Here are the effective electron mass and band gap of 13 crystals that contain mercury, as obtained from GLLB-SC calculations with GPAW. The crystal structures were relaxed with r2SCAN beforehand, and these calculations use those geometries.

```
crystal                electron mass (mₑ)  band gap (eV)
HgSe (P3_121)                         0.6           1.81
Zn2CdHgTe4 (Cm)                       0.1           0.83
Zn3CdHg2S6 (P1)                       0.2           1.94
Mg2ZnHgTe3S (Pmm2)                    0.1           1.38
ZnCd2HgS4 (Pm)                        0.1           1.78
Cd5HgS6 (Cm)                          0.1           1.83
ZnBe5Cd3Hg3S12 (P31m)                 0.2           1.85
ZnHgSeS (P3m1)                        0.1           0.95
CaHgF4 (P4/mmm)                       0.7           5.17
ZnHgS2 (P6_3mc)                       0.1           1.24
Ga2HgS4 (Aem2)                        0.2           2.14
Zn2CdHg3Se3S3 (P31m)                  0.1           0.81
Zn5HgS6 (P3m1)                        0.2           2.03
```

There is a tendency for the effective electron mass to be larger where the band gap is larger. Compare Zn3CdHg2S6 with HgSe: at 1.94 eV against 1.81 eV, the band gap of Zn3CdHg2S6 is larger, while its effective electron mass of 0.2 mₑ is smaller than the 0.6 mₑ of HgSe.

Calculations of this kind do not show whether all of these crystals can be made, and some of them exist only on paper.